### Computed volume per atom and density: crystals that contain phosphorus

We calculated the volume per atom and density for 11 crystals that contain phosphorus and collected the results in the table below. The method was PBE, and the program was VASP 6.6.1. Unlike the other columns, the mean atomic mass needed no calculation. We worked it out from the formula.

| crystal | volume per atom (Å³) | mean atomic mass (u) | density (g/cm³) |
|---|---|---|---|
| Ru3P (Cu3Au type) | 13.42 | 84 | 10.3 |
| InP (rock salt) | 21.26 | 73 | 5.7 |
| TaP3 (P6_3/mcm) | 16.79 | 68 | 6.8 |
| Ge4P (R-3m) | 22.39 | 64 | 4.8 |
| MgReP3 (Immm) | 16.14 | 61 | 6.2 |
| Ti3SbP (Pm-3m) | 19.22 | 59 | 5.1 |
| BaGeP4 (F-43m) | 22.17 | 56 | 4.2 |
| Ca2P (Pm) | 29.94 | 37 | 2.1 |
| Na2Li2ZrP2 (I4/mmm) | 29.28 | 30 | 1.7 |
| Si2P (Pa-3) | 16.73 | 29 | 2.9 |
| Si2P (P-3m1) | 21.03 | 29 | 2.3 |

Of all the crystals, Ca2P had the largest volume per atom (29.94 Å³), while Ru3P had the smallest (13.42 Å³). Next we compared the density with the volume per atom. Crystals with a higher density mostly had a smaller volume per atom, though not in every case. Not all crystals followed this. Compared with Si2P (Pa-3), InP had a higher density, 5.7 g/cm³ against 2.9 g/cm³, and still a larger volume per atom, 21.26 Å³ against 16.73 Å³. The atoms of InP weighed 73 u on average, while those of Si2P (Pa-3) weighed 29 u. This difference in mass was why InP was the denser crystal, even with its larger volume per atom, because density is the mean atomic mass over the volume per atom.